## Distance to the site's neighbours and change in volume per atom computed for germanium-doped crystals

For 9 germanium-doped crystals we calculated the distance to the site's neighbours and change in volume per atom with PET-OMat-S, using UPET, and the results are collected in the table below.

| crystal | crystal structure | defect | mean distance to neighbours (Å) | change in volume (%) |
|---|---|---|---|---|
| Ti4HgPbC2 | P-6m2 | Ge-doped, cell of 32 atoms | 3.06 | −1.95 |
| TiO2 | Fd-3m | Ge-doped, cell of 24 atoms | 1.75 | −1.71 |
| AuSn | NiAs type | Ge-doped, cell of 32 atoms | 2.84 | −0.92 |
| GaAlN2 | Pmn2_1 | Ge-doped, cell of 32 atoms | 1.90 | −0.30 |
| AlP | zinc blende | Ge-doped, cell of 54 atoms | 2.38 | −0.20 |
| GaAlAs2 | R3m | Ge-doped, cell of 28 atoms | 2.50 | 0.55 |
| Fe11Si5 | Pm-3m | Ge-doped, cell of 32 atoms | 2.47 | 0.94 |
| RbPb2PBr2 | P-6m2 | Ge-doped, cell of 24 atoms | 3.07 | 0.94 |
| PbTiO3 | P4mm | Ge-doped, cell of 30 atoms | 2.45 | 5.19 |

At one end of the range sits Ge-doped PbTiO3, whose change in volume per atom is 5.19 %, and at the other end sits Ge-doped Ti4HgPbC2, with −1.95 %. Sorting the crystals by change in volume per atom gives no clear ordering of the distance to the site's neighbours.